The following table gives the effective electron mass and birefringence of 14 crystals that contain strontium, as calculated in the unnamed code with r2SCAN.

```
crystal,structure,electron mass (mₑ),"birefringence, extraordinary less ordinary index"
SrO2,I4/mmm,0.60,0.082
SrZrO3,I4/mcm,0.69,0.027
Sr3V2O8,R-3m,2.19,0.012
SrTiO3,I4/mcm,0.62,0.003
SrSe,rock salt,0.39,0.000
BaSrZrTiO6,F-43m,0.65,0.000
BaSr3O4,Pm-3m,0.51,0.000
Sr2HfSiO6,Fm-3m,0.74,0.000
SrO,rock salt,0.52,0.000
SrAlGaGe2O8,P3,0.43,-0.002
Sr2SiO4,I4/mmm,0.55,-0.014
KSrCO3F,P-6m2,0.61,-0.108
BaSrCa2Nb2O9,P-3m1,0.83,-0.173
BaSrCu2S2F2,P4mm,0.52,-0.345
```

Knowing the effective electron mass of a crystal in this table says little about its birefringence. Of the crystals in the table, 4 contain barium. Their mean birefringence is -0.130, while the remaining crystals average 0.000.

At the upper end of the birefringence values is SrO2, with 0.082. At the lower end is BaSrCu2S2F2, with -0.345. The effective electron mass of BaSr3O4 (0.51 mₑ) is close to that of BaSrCu2S2F2 (0.52 mₑ), but the birefringence is clearly different, at 0.000 against -0.345.